What follows is a table of 8 point defects in crystals that contain hafnium. The outward shift of the neighbours, defect formation energy and maximum shift of a host atom given for each were calculated in MACE 0.3.16 with MACE-MPA-0.

| crystal | crystal structure | defect | mean outward shift of neighbours (Å) | defect formation energy (eV) | max. shift of a host atom (Å) |
|---|---|---|---|---|---|
| HfSi5N8 | I-4 | N vacancy (next to 3 Si), cell of 27 atoms | 0.010 | 4.0 | 0.17 |
| MgHf3N4 | Pm-3m | N vacancy (next to 6 Hf), cell of 31 atoms | 0.006 | 3.9 | 0.01 |
| Hf2NbN3 | Immm | N vacancy (site 2 of 2), cell of 29 atoms | −0.012 | 2.2 | 0.13 |
| ZrHf2TiO8 | Pm | Ti-on-Hf antisite (site 2 of 2), cell of 24 atoms | −0.031 | 1.7 | 0.16 |
| Hf5Ga3 | P6_3/mcm | Hf vacancy (8-fold site), cell of 31 atoms | −0.080 | 1.7 | 0.14 |
| HfTeS | – | Te vacancy, sheet, cell of 35 atoms | 0.284 | 1.6 | 0.29 |
| HfGe5N8 | I-4 | N vacancy (next to 3 Ge), cell of 27 atoms | −0.027 | 1.4 | 0.19 |
| HfSi2 | Cmcm | Si vacancy (next to 6 Hf and 2 Si), cell of 29 atoms | −0.033 | 0.1 | 0.24 |

The maximum shift of a host atom tends to run against the defect formation energy. Crystals whose defect formation energy is higher mostly show a smaller maximum shift of a host atom, though not in every case. One departure from the rule is found in the N vacancy in HfSi5N8, whose defect formation energy of 4.0 eV is higher than the 2.2 eV of the N vacancy in Hf2NbN3, while its maximum shift of a host atom of 0.17 Å is larger than the 0.13 Å of the N vacancy in Hf2NbN3. Of all the crystals in the table, the N vacancy in HfSi5N8 has the highest defect formation energy, 4.0 eV, and the Si vacancy in HfSi2 the lowest, 0.1 eV.

All defects considered here are neutral. Their energies refer to exchange of atoms with the pure elements.